Logged here are 6 crystals of space group R3m with their band gaps, computed at the revTPSS level using VASP. Before these calculations, all structures were relaxed with HSE06. The column of mean atomic mass comes from the chemical formula, not from the calculations.

| crystal | mean atomic mass (u) | band gap (eV) |
|---|---|---|
| ZnS | 48.72 | 2.3 |
| ZnSe | 72.18 | 1.5 |
| AlCdSbSe | 85.03 | 0.6 |
| GaCdSbSe | 95.72 | 0.3 |
| ZnTe | 96.49 | 1.4 |
| InCdSbSe | 106.99 | 0.0 |

Of the crystals listed, ZnS has the largest band gap, at 2.3 eV, whilst InCdSbSe has the smallest, at 0.0 eV. By and large, the band gap falls as the mean atomic mass rises. Crystals whose mean atomic mass is higher tend to have a band gap that is smaller. Compare ZnTe and AlCdSbSe. Although ZnTe has the higher mean atomic mass (96.49 u, with 85.03 u for AlCdSbSe), its band gap is larger, at 1.4 eV against 0.6 eV. With just one element replaced by the next in its group, the band gap goes down step by step: AlCdSbSe 0.6 eV, GaCdSbSe 0.3 eV, InCdSbSe 0.0 eV.

These results do not establish that each crystal can be made. Some have only ever been proposed on paper.